We consider 10 sheets that contain selenium. Their minimum direct gap and electron affinity were calculated at the rSCAN level with VASP and are listed in the table. The calculations start from structures that had been relaxed with PBE+D3(BJ).

```
crystal,form,minimum direct gap (eV),electron affinity (eV)
WSe2,single layer,1.77,3.55
MoSe2,4 layers,1.58,4.21
Sb2Se3,single layer,1.07,4.36
GaInSeS,single layer,1.77,4.41
Bi2Te2Se,"turned 180°, Te over Te",1.09,4.47
InSe,3 layers,1.22,4.60
In2SeS,2 layers,1.67,4.67
Bi4Te2Se3S,2 layers,0.63,4.86
HfSe2,single layer,1.78,5.02
Sn2Se3S,2 layers,1.07,5.36
```

Within this table, the electron affinity and the minimum direct gap show no clear relation. The electron affinity hardly distinguishes GaInSeS from Bi2Te2Se, with 4.41 eV and 4.47 eV. Their minimum direct gaps, however, are 1.77 eV and 1.09 eV.